This table holds the surface energy, electron affinity and minimum direct gap for 12 films with (100) faces. None of it is measured: the numbers were computed with PBEsol, using GPAW 26.7.0.

| crystal | crystal structure | film | surface energy (J/m²) | electron affinity (eV) | minimum direct gap (eV) |
|---|---|---|---|---|---|
| Sr2Ca2Bi2O(100) | Imm2 | 9.6 Å | 0.72 | 2.7 | 0.3 |
| Pb2TeSe(100) | C2/m | 21.7 Å | 0.39 | 3.7 | 0.4 |
| KCuS2(100) | Cmcm | 8.1 Å | 0.21 | 4.4 | 0.4 |
| K2HgO2(100) | I4/mmm | 5.8 Å | 0.50 | 2.5 | 0.6 |
| MgCuO2(100) | Pmn2_1 | 6.6 Å | 0.96 | 5.2 | 0.6 |
| CdCu2GeSe4(100) | I-42m | 5.7 Å | 0.66 | 4.5 | 0.8 |
| Ga5Sb4As(100) | I-4 | 14.3 Å | 0.73 | 4.2 | 0.8 |
| ZnTl2GeSe4(100) | I-42m | 7.9 Å | 0.26 | 4.9 | 0.9 |
| MgZn5O6(100) | C2 | 4.8 Å | 1.10 | 4.2 | 1.9 |
| SiGeN2O(100) | P2_1 | 14.4 Å | 1.72 | 3.9 | 3.1 |
| HfGeO4(100) | I-4m2 | 3.8 Å | 0.87 | 4.6 | 3.4 |
| MgF2(100) | rutile | 9.3 Å | 0.75 | 3.0 | 6.6 |

Plotting the minimum direct gap against the electron affinity for this set gives no clear pattern. The 3 crystals that contain copper have a mean electron affinity of 4.7 eV. The others average 3.7 eV. The electron affinity ranges from 2.5 eV for K2HgO2(100) up to 5.2 eV for MgCuO2(100).